# Crystals of space group Imm2 and their calculated bulk modulus, minimum optical phonon frequency, density and Young's modulus

For 10 crystals of space group Imm2 we calculated the bulk modulus, minimum optical phonon frequency, density and Young's modulus with PET-OMAD-S in UPET, and the table collects the results.

<table>
<tr><th>crystal</th><th>bulk modulus (GPa)</th><th>min. optical phonon at Γ (cm⁻¹)</th><th>density (g/cm³)</th><th>Young's modulus (GPa)</th></tr>
<tr><td>CsRbGeI5Br</td><td>13.11</td><td>11.39</td><td>4.8</td><td>11.6</td></tr>
<tr><td>BiSb3Te5Se</td><td>46.87</td><td>14.31</td><td>7.1</td><td>29.3</td></tr>
<tr><td>ScAlInAs3</td><td>60.57</td><td>42.99</td><td>4.3</td><td>35.0</td></tr>
<tr><td>TiSnAs2Te2</td><td>59.16</td><td>58.02</td><td>6.9</td><td>40.2</td></tr>
<tr><td>BeCd4Te3Se2</td><td>47.46</td><td>29.51</td><td>5.7</td><td>44.8</td></tr>
<tr><td>In7Sb3As3P</td><td>47.90</td><td>28.57</td><td>5.6</td><td>56.5</td></tr>
<tr><td>Si3Ge4Sn2C</td><td>77.66</td><td>27.43</td><td>4.9</td><td>71.7</td></tr>
<tr><td>Ga3In2P5</td><td>71.88</td><td>56.94</td><td>4.5</td><td>95.3</td></tr>
<tr><td>Ga2BAs2P</td><td>86.47</td><td>76.18</td><td>5.0</td><td>134.0</td></tr>
<tr><td>Hf4NbC3N2</td><td>249.23</td><td>98.22</td><td>12.4</td><td>411.9</td></tr>
</table>

Roughly speaking, the crystals that have the higher Young's modulus are also the ones with the higher bulk modulus, though there are exceptions. One pair that breaks the pattern is BeCd4Te3Se2 and ScAlInAs3. The Young's modulus of BeCd4Te3Se2 is 44.8 GPa and that of ScAlInAs3 is 35.0 GPa, yet the bulk modulus of BeCd4Te3Se2, 47.46 GPa, is lower than the 60.57 GPa of ScAlInAs3.